### Band gap, formation energy and mean nearest-neighbour distance for a set of crystals that contain carbon

This table holds calculated band gap, formation energy and mean nearest-neighbour distance for 8 crystals that contain carbon. The calculations used r2SCAN+D3(BJ) and were run in the unnamed code. The calculations say nothing about whether each crystal can be made. Some of them exist only on paper.

\begin{tabular}{lrrr}
\hline
crystal & band gap (eV) & formation energy (eV/atom) & mean nearest-neighbour distance (Å) \\
\hline
ZrSi4C5 (R3m) & 0.941 & -0.217 & 1.909 \\
Mg3RuC4 (Immm) & 0.000 & 0.092 & 1.804 \\
CS2 (Pbcn) & 3.072 & 0.199 & 1.551 \\
HC4BrN (P-1) & 1.617 & 0.124 & 1.342 \\
H2SeC4N (P2\_1/c) & 2.948 & 0.108 & 1.282 \\
CuH12C4N20Cl2 (P4nc) & 1.404 & -0.059 & 1.230 \\
CuH6C2 (P2\_1/c) & 0.000 & 0.129 & 1.189 \\
H8C13S (P2/c) & 2.603 & -0.022 & 1.184 \\
\hline
\end{tabular}

The band gap does not follow the mean nearest-neighbour distance in any clear way in these data. Of all crystals listed, ZrSi4C5 has the largest mean nearest-neighbour distance (1.909 Å) and H8C13S the smallest (1.184 Å). With 1.189 Å and 1.184 Å, the mean nearest-neighbour distances of CuH6C2 and H8C13S nearly match. Their band gaps, 0.000 eV and 2.603 eV, do not.